The table lists the band gap, mean nearest-neighbour distance and ionisation energy of 11 films that contain oxygen, as calculated at the PBEsol level with the unnamed plane-wave code.

```
crystal            crystal structure    film  band gap (eV)  mean nearest-neighbour distance (Å)  ionisation energy (eV)
LiSbO3(11-20)                    R-3   5.2 Å            2.0                                 1.94                     7.0
BaMoO4(001)                   I4_1/a   9.5 Å            3.9                                 1.92                     7.0
YNbO4(100)                      P2_1  10.2 Å            2.8                                 1.99                     6.8
KBrO3(11-20)                     R3m  14.8 Å            3.9                                 1.89                     6.5
BaScIO2(100)                    Cmcm   6.0 Å            2.2                                 2.35                     6.0
Ti3Pb2O8(110)                   C2/m  10.6 Å            2.3                                 1.94                     5.5
Ag2O(111)                      Pn-3m  13.6 Å            0.3                                 2.04                     4.9
Sr2ZnCu2S2O2(100)             I4/mmm   7.9 Å            0.8                                 2.22                     4.2
Na2PbO2(010)              P2_12_12_1   6.8 Å            1.5                                 2.18                     3.8
LaSO(110)                       Cmce  10.7 Å            1.7                                 2.21                     3.5
TiWO4(100)                      Imm2   8.0 Å            0.2                                 1.82                     3.5
```

The ionisation energy and the band gap are found to rise together in most cases. Not every pair fits. For Ag2O(111) the ionisation energy is 4.9 eV and the band gap is 0.3 eV. For LaSO(110) they are 3.5 eV and 1.7 eV. The band gap of Ag2O(111) is smaller, although its ionisation energy is higher. An exception is likewise recorded for LiSbO3(11-20) relative to KBrO3(11-20). The higher ionisation energy belongs to LiSbO3(11-20), at 7.0 eV against 6.5 eV, yet a band gap of 2.0 eV is obtained for LiSbO3(11-20), which is smaller than the 3.9 eV of KBrO3(11-20).